### Change in volume per atom and distance to the site's neighbours across niobium-doped crystals

This covers 10 niobium-doped crystals. For each one the table gives change in volume per atom and distance to the site's neighbours, calculated with r2SCAN+rVV10 in the unnamed plane-wave code.

| crystal | crystal structure | defect | change in volume (%) | mean distance to neighbours (Å) |
|---|---|---|---|---|
| ZrHfH4 | Imma | Nb-doped, cell of 24 atoms | −1.83 | 1.9963 |
| PbO2 | Pa-3 | Nb-doped, cell of 48 atoms | −0.57 | 2.0114 |
| CaF2 | fluorite | Nb-doped, cell of 24 atoms | −1.20 | 2.3099 |
| TiS2 | I4_1/amd | Nb-doped, cell of 24 atoms | 0.31 | 2.4540 |
| GaCuSe2 | I-42d | Nb-doped, cell of 40 atoms | 1.96 | 2.4892 |
| WMoSe4 | P-6m2 | Nb-doped, cell of 24 atoms | 0.02 | 2.5636 |
| CoSi | P2_13 | Nb-doped, cell of 32 atoms | 4.02 | 2.6195 |
| InSe | P-6m2 | Nb-doped, cell of 32 atoms | −3.06 | 2.7001 |
| PbSe | rock salt | Nb-doped, cell of 54 atoms | −1.26 | 2.7731 |
| Sb2Te3 | R-3m | Nb-doped, cell of 35 atoms | −0.99 | 2.8771 |

I looked for a relation between change in volume per atom and distance to the site's neighbours. In this table there isn't a clear one. The largest distance to the site's neighbours in the table belongs to Nb-doped Sb2Te3 (2.8771 Å). The smallest belongs to Nb-doped ZrHfH4 (1.9963 Å).